Table of formation energy, effective electron mass, band gap and volume per atom for crystals of space group Amm2 that contain selenium

I calculated the formation energy, effective electron mass, band gap and volume per atom of 11 crystals of space group Amm2 that contain selenium with PBEsol in VASP 6.6.1, and the table below lists the results.

```
crystal        formation energy (eV/atom)  electron mass (mₑ)  band gap (eV)  volume per atom (Å³)
Mg7PbTe2Se6                       -0.9806                0.54            1.7                29.234
Be3CdSeS3                         -0.7675                0.38            1.4                17.431
Cs2Y2Hg2Se5S                      -1.2738                0.23            1.4                29.851
Mg4Te2SeS                         -1.0303                0.21            1.7                28.513
Mg2CdHgSeS3                       -0.8639                0.16            1.1                24.612
Zn4TeSeS2                         -0.6268                0.12            0.8                22.083
MgCd3Se2S2                        -0.7625                0.12            1.1                25.908
MgZnCd2Se4                        -0.7375                0.09            1.0                26.150
Zn3CdTe2SeS                       -0.5018                0.09            0.7                25.673
Zn4AlGaAg2Se8                     -0.5721                0.08            0.8                23.288
ZnCd3Te2Se2                       -0.4553                0.05            0.4                29.566
```

The effective electron mass of Mg7PbTe2Se6, 0.54 mₑ, is the largest effective electron mass here, while that of ZnCd3Te2Se2, 0.05 mₑ, is the smallest effective electron mass. On the whole the band gap goes up with the effective electron mass, with some exceptions. One exception is Be3CdSeS3: its effective electron mass is larger than that of Mg4Te2SeS (0.38 mₑ against 0.21 mₑ), yet its band gap is smaller (1.4 eV against 1.7 eV). The 5 crystals that contain zinc have a mean effective electron mass of 0.09 mₑ, the others one of 0.27 mₑ.